Band gaps of crystals of space group P3m1

The values in the following table, the band gaps of 7 crystals of space group P3m1, were obtained from SCAN0 calculations in VASP. The crystal structures had been relaxed beforehand with a different method, r2SCAN. The column with the mean atomic mass comes from the formula of each crystal, not from the calculations.

\begin{tabular}{lrr}
\hline
crystal & band gap (eV) & mean atomic mass (u) \\
\hline
Zn2CdTe3 & 2.575 & 104 \\
Al2BAs3 & 1.959 & 48 \\
Zn2CdO3 & 2.313 & 49 \\
Al2GaAs3 & 2.747 & 58 \\
GaAlAs2 & 2.360 & 62 \\
Al2InAs3 & 2.458 & 66 \\
Zn2CdSe3 & 2.750 & 80 \\
\hline
\end{tabular}

Crystals with a larger band gap tend to have a higher mean atomic mass as well. Not every pair fits, however. Compared with Al2InAs3, Al2GaAs3 has the larger band gap, 2.747 eV against 2.458 eV, and still its mean atomic mass of 58 u is lower than the 66 u of Al2InAs3.